**Films that contain silver: density of states near the Fermi level and surface energy**

The following density of states near the Fermi level and surface energy of 8 films that contain silver come from calculations I ran in VASP with PBEsol.

| crystal | crystal structure | film | DOS within 0.2 eV of the Fermi level (states/eV per atom) | surface energy (J/m²) |
|---|---|---|---|---|
| Co2CuAg(010) | Cm | 6.5 Å | 1.032 | 1.8 |
| LaAg2(110) | Imma | 4.0 Å | 0.805 | 1.1 |
| Ag2O(11-20) | CdI2 type | 6.2 Å | 0.789 | 1.1 |
| LuYAgOs(110) | F-43m | 7.2 Å | 0.751 | 1.5 |
| ScAlAg2(110) | Heusler | 6.9 Å | 0.533 | 1.3 |
| Li2AgSn2(001) | I4_1/amd | 14.9 Å | 0.426 | 1.1 |
| InAgAu(110) | half-Heusler | 4.5 Å | 0.386 | 0.8 |
| ZnAg3(111) | Cu3Au type | 11.5 Å | 0.312 | 1.0 |

The surface energy ranges from 0.8 J/m² for InAgAu(110) to 1.8 J/m² for Co2CuAg(010). Crystals with a higher density of states near the Fermi level mostly have a higher surface energy as well. LaAg2(110) and LuYAgOs(110) go against this: LaAg2(110) has the higher density of states near the Fermi level of the two (0.805 states/eV per atom against 0.751 states/eV per atom), yet its surface energy is lower (1.1 J/m² against 1.5 J/m²).